Here are 11 crystals that contain aluminium. For each I give the shear modulus and bulk modulus as I calculated them at the PET-MAD-S 1.6 level with UPET 0.3.1.

| crystal | structure | shear modulus (GPa) | bulk modulus (GPa) |
|---|---|---|---|
| CaAl4PbTe8 | P422 | 13.5 | 28.37 |
| Al4Sb3As | Amm2 | 29.0 | 54.02 |
| AlGaIn4As6 | C222 | 30.0 | 58.60 |
| AlBSbAs | Cm | 48.4 | 73.23 |
| Li2AlRu | F-43m | 38.4 | 87.48 |
| Sc2Nb2Al3 | P6/mmm | 71.3 | 104.00 |
| La2Al3Ga3Pt4 | P6/mmm | 51.3 | 107.04 |
| AlInB6As4P4 | P1 | 82.1 | 117.22 |
| YSc2Al3N6 | P2/m | 138.5 | 176.78 |
| AlInO3 | P6_3/mmc | 99.1 | 203.19 |
| AlGaW2B2 | C2/m | 153.7 | 256.81 |

There is a loose tendency for crystals with a higher shear modulus to have a higher bulk modulus too. Compare AlBSbAs with Li2AlRu. The shear modulus of AlBSbAs is 48.4 GPa, that of Li2AlRu 38.4 GPa, but the bulk modulus of AlBSbAs, 73.23 GPa, is lower than that of Li2AlRu, 87.48 GPa.